Calculated density of states near the Fermi level and Fermi velocity of crystals of space group P-3m1

Values of density of states near the Fermi level and Fermi velocity for 14 crystals of space group P-3m1 are given below. They were calculated with FLEUR MaX-R8.1 at the LDA level. All structures had first been relaxed using PBEsol. The mean atomic mass is not a calculated result. It follows from the formula.

| crystal | mean atomic mass (u) | DOS within 0.2 eV of the Fermi level (states/eV per atom) | mean Fermi velocity (×10⁵ m/s) |
|---|---|---|---|
| ZrAlN2 | 37 | 0.240 | 7.07 |
| Al2Ni | 38 | 0.404 | 6.05 |
| CrMoN2 | 44 | 0.655 | 4.52 |
| Ti2Ni | 51 | 1.091 | 3.15 |
| ZrMoN2 | 54 | 0.314 | 3.63 |
| NbMoN2 | 54 | 0.385 | 6.09 |
| AlWN2 | 60 | 0.233 | 7.33 |
| NiCu | 61 | 1.145 | 2.57 |
| CoNiTe2 | 93 | 0.737 | 3.53 |
| HfTaC2 | 96 | 0.297 | 5.83 |
| NiSn2 | 99 | 0.420 | 8.96 |
| Ni2Pt | 104 | 1.650 | 2.79 |
| NiPt | 127 | 1.941 | 2.33 |
| AuPdSn2 | 135 | 0.351 | 9.52 |

In most cases, the crystal with the higher Fermi velocity has the lower density of states near the Fermi level. An exception: NiSn2 has a higher Fermi velocity than HfTaC2 (8.96 ×10⁵ m/s against 5.83 ×10⁵ m/s), yet its density of states near the Fermi level of 0.420 states/eV per atom is higher than the 0.297 states/eV per atom of HfTaC2. Of all crystals listed, NiPt has the highest density of states near the Fermi level (1.941 states/eV per atom) and AlWN2 the lowest (0.233 states/eV per atom).